Below are the minimum direct gap and ionisation energy of 15 films that contain antimony, all calculated in VASP at the HSE06 level. Before these calculations, the structures were relaxed using PBEsol.

| crystal | crystal structure | film | minimum direct gap (eV) | ionisation energy (eV) |
|---|---|---|---|---|
| Al3SbAs2(100) | Imm2 | 4.1 Å | 2.6 | 5.925 |
| In3SbAs2(11-20) | P3m1 | 4.4 Å | 2.2 | 5.363 |
| InAlSb2(11-20) | R3m | 4.5 Å | 2.0 | 5.376 |
| Al2SbP(11-20) | R3m | 8.2 Å | 1.8 | 5.538 |
| CdSb(001) | Pbca | 4.3 Å | 1.8 | 4.818 |
| AlGaInSb3(11-20) | P3m1 | 8.9 Å | 1.7 | 5.082 |
| AlGa2SbAs2(010) | Imm2 | 8.3 Å | 1.7 | 5.202 |
| GaInSb2(11-20) | R3m | 8.9 Å | 1.5 | 4.919 |
| Ca4Sb2Se(11-20) | P-6m2 | 7.4 Å | 1.2 | 3.917 |
| Ga4SbAsN2(11-20) | – | 7 Å, Sb at the surface | 1.2 | 5.072 |
| Na3Sb(0001) | P6_3/mmc | 4.7 Å | 1.1 | 3.066 |
| In5Sb2As3(110) | – | 11 Å, Sb at the surface | 1.1 | 4.844 |
| Ga3SbAs2(100) | I-4m2 | 6.2 Å | 1.0 | 4.971 |
| ScPdSb(110) | half-Heusler | 4.4 Å | 0.9 | 4.127 |
| Sn2Sb2Te4Se(010) | Cm | 12.2 Å | 0.6 | 4.479 |

The largest minimum direct gap belongs to Al3SbAs2(100) (2.6 eV), the smallest to Sn2Sb2Te4Se(010) (0.6 eV). Crystals with a higher ionisation energy mostly have a larger minimum direct gap as well.

The trend fails for Ga4SbAsN2(11-20) against CdSb(001). With the higher ionisation energy (5.072 eV against 4.818 eV), Ga4SbAsN2(11-20) has the smaller minimum direct gap (1.2 eV against 1.8 eV). For the 5 crystals that contain aluminium, the minimum direct gap averages 2.0 eV. For the others it averages 1.3 eV.